### Mean nearest-neighbour distance and minimum direct gap in crystals of space group P3m1

For 15 crystals of space group P3m1, the table gives the mean nearest-neighbour distance and minimum direct gap as calculated with PBEsol in SIESTA.

```
crystal      mean nearest-neighbour distance (Å)  minimum direct gap (eV)
AlB2As3                                     2.14                     0.92
Mg3Zn2CdTe6                                 2.73                     1.23
Mg2Zn2Se3S                                  2.46                     1.92
HfSi2GeO8                                   1.69                     4.32
Al4GaInN6                                   1.92                     1.51
SiGe5                                       2.44                     0.19
TiSi2GeO8                                   1.68                     4.48
Al3As2P                                     2.42                     2.19
Ga3AlN4                                     1.93                     2.32
Pb2TeSe                                     3.04                     0.89
AlInP2                                      2.44                     1.62
Mg2TeSe                                     2.64                     1.78
MgBe3O4                                     1.67                     4.45
AlAgS2                                      2.41                     1.85
Al5InSb4As2                                 2.59                     0.34
```

- Pb2TeSe has the largest mean nearest-neighbour distance in the table, 3.04 Å, and MgBe3O4 has the smallest mean nearest-neighbour distance, 1.67 Å.
- The minimum direct gap and the mean nearest-neighbour distance mostly move in opposite directions in this table.
- Compare Mg2Zn2Se3S and AlB2As3. The minimum direct gap of Mg2Zn2Se3S is larger, 1.92 eV against 0.92 eV, but its mean nearest-neighbour distance is larger: 2.46 Å against 2.14 Å.
- Likewise, Mg3Zn2CdTe6 has a larger minimum direct gap than SiGe5 (1.23 eV against 0.19 eV), and still its mean nearest-neighbour distance of 2.73 Å is larger than the 2.44 Å we compute for SiGe5.